Each row holds one of 15 point defects in crystals that contain tin. The columns give change in volume per atom and distance to the site's neighbours. The values come from calculations with PBEsol in GPAW.

\begin{tabular}{lrrrr}
\hline
crystal & crystal structure & defect & change in volume (\%) & mean distance to neighbours (Å) \\
\hline
GeSn3Te4 & Cm & 25\% As, +1.2\% biaxial strain in the (10-10) plane & -5.062 & 3.076 \\
Si2Sn & Cm & 8.33\% C & -4.837 & 2.086 \\
In2Ag9Sn & P-3m1 & 25\% Hg & -0.082 & 2.933 \\
CuAu2Sn3 & P6\_3/mmc & 8.33\% Ga & 0.259 & 2.808 \\
GeSn & P3m1 & 25\% Sc & 0.130 & 2.678 \\
Ca2Sn3Pb3 & P-4m2 & 25\% Y & -0.973 & 3.345 \\
Ta6GeSn & Pm-3 & As-doped, cell of 32 atoms & -0.122 & 2.894 \\
Si7Sn9 & Cmm2 & 14.3\% B & -4.972 & 2.299 \\
ZrSn3S8 & R-3m & Se-doped, cell of 24 atoms & 0.933 & 2.672 \\
Li2Sn5 & P4/mbm & In-doped, cell of 28 atoms & 2.290 & 3.197 \\
MgGa2SnAs4 & I-42m & Al-doped, cell of 32 atoms & -0.035 & 2.478 \\
Si2GeSnO8 & Immm & Ta-doped, cell of 48 atoms & 0.272 & 1.988 \\
ZnCdCu4Sn2S8 & P-42m & Bi-doped, cell of 32 atoms & 1.369 & 2.621 \\
Si3Ge4Sn & Pmm2 & As-doped, cell of 32 atoms & 0.140 & 2.545 \\
SrCaSn & Pnma & 12.5\% Y & -2.308 & 3.640 \\
\hline
\end{tabular}

The distance to the site's neighbours does not follow the change in volume per atom in any clear way here. The change in volume per atom hardly separates GeSn3Te4 with 25% As (-5.062 %) from Si7Sn9 with 14.3% B (-4.972 %). The distance to the site's neighbours does, at 3.076 Å against 2.299 Å.